For 6 crystals with the cubic Laves structure, the elastic constant C44, bulk modulus and degree of spin polarisation near the Fermi level were computed with PBEsol. The program used was VASP 6.6.1. The table summarises the results.

<table>
<tr><th>crystal</th><th>C44 (GPa)</th><th>bulk modulus (GPa)</th><th>degree of spin polarisation (%)</th></tr>
<tr><td>ScCo2</td><td>66.6</td><td>95</td><td>25.2</td></tr>
<tr><td>TaFe2</td><td>126.9</td><td>200</td><td>16.8</td></tr>
<tr><td>NaNi2</td><td>60.8</td><td>97</td><td>20.4</td></tr>
<tr><td>SrCo2</td><td>18.9</td><td>81</td><td>69.3</td></tr>
<tr><td>MnCo2</td><td>93.3</td><td>180</td><td>55.7</td></tr>
<tr><td>MgRu2</td><td>64.7</td><td>181</td><td>3.7</td></tr>
</table>

In most cases, a crystal whose bulk modulus is higher has a degree of spin polarisation near the Fermi level that is lower. Not every crystal fits this picture. For TaFe2 the bulk modulus is 200 GPa, which is higher than the 181 GPa of MgRu2, but for MgRu2 the degree of spin polarisation near the Fermi level is 3.7 %, and that of TaFe2, 16.8 %, is higher.